## Volume per atom and density of crystals of space group C2: calculated values

The following table presents the volume per atom and density of 14 crystals of space group C2, as calculated with PET-OMat-S using UPET.

| crystal | volume per atom (Å³) | density (g/cm³) |
|---|---|---|
| In2CoAuSn6 | 24.36 | 8.16 |
| HfTi2O6 | 21.45 | 3.18 |
| Zr7HfSi8 | 17.64 | 6.13 |
| Al3Mo3SiGe2 | 14.94 | 6.70 |
| Ta2Si3Ge | 15.16 | 9.47 |
| Cd2Ge2Bi3P | 32.50 | 6.57 |
| TiSn3Se2S6 | 24.31 | 4.29 |
| V4Si7Ge | 13.08 | 5.00 |
| AlIn3Ag4Se8 | 28.02 | 5.31 |
| Al3GaFe2 | 12.96 | 5.60 |
| V4WMoO16 | 13.48 | 4.14 |
| Li2Pd7Pt7 | 15.00 | 14.70 |
| AlGaIn2As2P2 | 24.92 | 4.48 |
| ZrTiSi2Ge2 | 16.46 | 5.73 |

The highest density in the table belongs to Li2Pd7Pt7, with 14.70 g/cm³. The lowest density is that of HfTi2O6, with 3.18 g/cm³. The volume per atom does not follow the density in any recognizable way across the crystals listed. In terms of atomic quantities, the density is the mean atomic mass divided by the volume per atom, and the factor 1.6605 converts u per Å³ into g/cm³. Taken as a group, the 3 crystals that contain titanium reach a mean density of 4.40 g/cm³. The mean for the rest of the table is 6.93 g/cm³. For Al3Mo3SiGe2 the density is 6.70 g/cm³ and for Cd2Ge2Bi3P it is 6.57 g/cm³, almost the same value, while the volume per atom amounts to 14.94 Å³ for the former and 32.50 Å³ for the latter.